Calculated Young's modulus, bulk modulus and band gap of crystals that contain platinum

The table lists 6 crystals that contain platinum with their Young's modulus, bulk modulus and band gap, calculated with PBE+D3(BJ) in VASP.

```
crystal,structure,Young's modulus (GPa),bulk modulus (GPa),band gap (eV)
Hf2PtSnS8,P2/m,69.7,41.45,0.7
PtSn2S6,P-3m1,66.6,42.09,0.6
TiPtS4,P2/m,72.4,45.55,0.3
TiPtSe2S2,P2/m,60.2,42.20,0.0
PtSeS,P3m1,115.3,67.70,0.0
PtIrO4,P-3m1,120.6,80.06,0.0
```

Similar bulk modulus, different band gap: PtSn2S6 has 42.09 GPa and 0.6 eV, TiPtSe2S2 has 42.20 GPa and 0.0 eV. Where the bulk modulus is higher, the band gap is mostly smaller. Against the tendency, the band gap of TiPtS4 is larger than that of TiPtSe2S2 (0.3 eV against 0.0 eV), although TiPtS4 has the higher bulk modulus (45.55 GPa against 42.20 GPa).